For 20 crystals of space group Pm, the longitudinal speed of sound and maximum zone-centre phonon frequency without LO shift were computed with SevenNet-0 in SevenNet 0.13.0, and the results appear in the table. The column of mean atomic masses derived from the formulas, not from the calculations.

| crystal | longitudinal speed of sound (km/s) | mean atomic mass (u) | max. phonon at Γ, no LO shift (cm⁻¹) |
|---|---|---|---|
| GaIn2BAs4 | 3.84 | 76.2 | 545.0 |
| Ni3IrSi4 | 5.45 | 60.1 | 396.1 |
| Mg3Cd5O8 | 5.04 | 47.7 | 515.3 |
| Ni8Si7Ge | 5.83 | 46.2 | 360.0 |
| Ni6Pd2SiGe7 | 4.63 | 68.8 | 348.9 |
| NiPtSiGe | 4.36 | 88.6 | 348.6 |
| La2LuYO6 | 4.33 | 63.8 | 519.7 |
| Ni3RuSi4 | 5.96 | 48.7 | 386.5 |
| Hf2GeN4 | 4.87 | 69.4 | 823.3 |
| HfTiW2Si4 | 4.65 | 88.3 | 396.5 |
| CoPtSiGe | 4.46 | 88.7 | 368.5 |
| Si7SnC8 | 9.60 | 25.7 | 851.4 |
| PdPt2IrSi4 | 3.91 | 100.1 | 339.4 |
| PdPt7Si7Ge | 3.79 | 108.8 | 352.7 |
| Pd3IrSi3Ge | 4.02 | 83.5 | 329.1 |
| Zr3PtSi4 | 4.96 | 72.6 | 373.9 |
| La2LuAlO6 | 5.09 | 57.6 | 703.0 |
| Zn2CdSnO4 | 4.03 | 53.2 | 514.3 |
| In8Sb3As2P3 | 3.39 | 95.4 | 284.2 |
| Si2GeSnO8 | 8.79 | 31.3 | 861.0 |

- Broadly, the crystals with the higher longitudinal speeds of sound were those with the lower mean atomic masses.
- The tendency did not hold for Zr3PtSi4 and Zn2CdSnO4. Although Zr3PtSi4 had the higher longitudinal speed of sound, 4.96 km/s against 4.03 km/s, its mean atomic mass was higher (72.6 u against 53.2 u).
- A similar departure appeared when HfTiW2Si4 was set beside La2LuYO6. Although the longitudinal speed of sound of HfTiW2Si4 was higher, at 4.65 km/s to 4.33 km/s, its mean atomic mass was higher, at 88.3 u against 63.8 u.
- Averaged over the 3 crystals that contain tin, the longitudinal speed of sound came to 7.47 km/s. For the others it was 4.62 km/s.
- At one end of the range was Si7SnC8, with a longitudinal speed of sound of 9.60 km/s. At the other was In8Sb3As2P3, with 3.39 km/s.